### Calculated electron affinity, band gap and ionisation energy for films with (110) faces

For 15 films with (110) faces I calculated the electron affinity, band gap and ionisation energy with r2SCAN, using VASP 6.6.1. The results are in the table. The structures were not relaxed in these runs, as that had already been done with PBEsol.

```
crystal,crystal structure,film,electron affinity (eV),band gap (eV),ionisation energy (eV)
SnO2(110),rutile,6.8 Å,6.53,1.572,8.10
BP(110),zinc blende,14.4 Å,5.08,0.618,5.70
AlP(110),zinc blende,9.7 Å,4.69,1.309,6.00
Zr3W2O10(110),–,"7 Å, W at the surface",4.45,0.792,5.24
MgGeAs2(110),I-42d,10.6 Å,4.33,1.106,5.44
GeSe2(110),I-42d,6.1 Å,4.30,1.609,5.91
AlSb(110),zinc blende,19.6 Å,4.21,0.844,5.06
In5Sb2As3(110),–,"11 Å, Sb at the surface",3.95,0.714,4.66
ZrPtGe(110),half-Heusler,10.8 Å,3.82,0.233,4.06
ZnS(110),zinc blende,9.5 Å,3.28,3.002,6.29
SiC(110),zinc blende,"10.8 Å, H-capped",3.12,2.181,5.30
AlN(110),zinc blende,9.3 Å,2.80,3.110,5.91
Lu2Si2O7(110),C2/m,15.9 Å,2.22,4.714,6.93
ScAlN2(110),P4/mmm,8.6 Å,1.91,1.819,3.73
CsTlICl(110),P4mm,10.2 Å,1.87,3.183,5.05
```

Crystals with a larger band gap mostly had a smaller electron affinity. One exception was SnO2(110): its band gap was larger than that of ZrPtGe(110) (1.572 eV against 0.233 eV), yet its electron affinity was larger (6.53 eV against 3.82 eV). AlP(110) and In5Sb2As3(110) broke the trend as well: AlP(110) had the larger band gap (1.309 eV against 0.714 eV), yet its electron affinity was larger than that of In5Sb2As3(110) (4.69 eV against 3.95 eV). The band gap ranged from 0.233 eV for ZrPtGe(110) up to 4.714 eV for Lu2Si2O7(110).